Calculated densities of states near the Fermi level of crystals that contain antimony

In the table below, 9 crystals that contain antimony are listed together with their densities of states near the Fermi level, which were calculated with LDA using ABINIT. All calculations were performed on structures previously relaxed with PBEsol. Unlike the other columns, the mean atomic mass was not calculated but derived from the formula.

| crystal | structure | DOS within 0.2 eV of the Fermi level (states/eV per atom) | mean atomic mass (u) |
|---|---|---|---|
| Mn2CoSb | F-43m | 0.816 | 72.6 |
| GaInBSb3 | P3m1 | 0.123 | 93.4 |
| AlSb2P3 | I-4m2 | 0.269 | 60.6 |
| Li6SbN | P-6m2 | 0.033 | 22.2 |
| SnSb | rock salt | 0.440 | 120.2 |
| In2SbP | R3m | 0.058 | 95.6 |
| Al3SbAs4 | P-43m | 0.261 | 62.8 |
| GaSb2AsP2 | I-4m2 | 0.244 | 75.0 |
| AgSbTe2 | R-3m | 0.261 | 121.2 |

The density of states near the Fermi level ranges from 0.033 states/eV per atom for Li6SbN to 0.816 states/eV per atom for Mn2CoSb. The density of states near the Fermi level and the mean atomic mass do not appear to be related in any clear way here.